Calculated densities of states near the Fermi level of crystals that contain iridium

Calculations with WC in Elk provided the densities of states near the Fermi level of 8 crystals that contain iridium, which are listed in the table below. Before these calculations, all structures were relaxed with PBE. The mean atomic mass in the table is not a calculated result but follows directly from the chemical formula.

| crystal | mean atomic mass (u) | DOS within 0.2 eV of the Fermi level (states/eV per atom) |
|---|---|---|
| FeIr3 (Cu3Au type) | 158.13 | 1.4 |
| IrRu (P4/mmm) | 146.64 | 0.9 |
| HfIr3 (Cu3Au type) | 188.79 | 0.7 |
| IrRuSi4 (P4/mmm) | 67.61 | 0.6 |
| NbIr3 (Cu3Au type) | 167.39 | 0.4 |
| TaIr3 (Cu3Au type) | 189.40 | 0.4 |
| Pd3IrSi4 (P4mm) | 77.98 | 0.2 |
| NiPtIr2Si4 (Pm) | 93.82 | 0.2 |

Of the crystals in the table, 3 contain silicon. Their mean density of states near the Fermi level is 0.3 states/eV per atom, against 0.8 states/eV per atom for the others. The mean atomic mass and the density of states near the Fermi level show no clear relation in this table.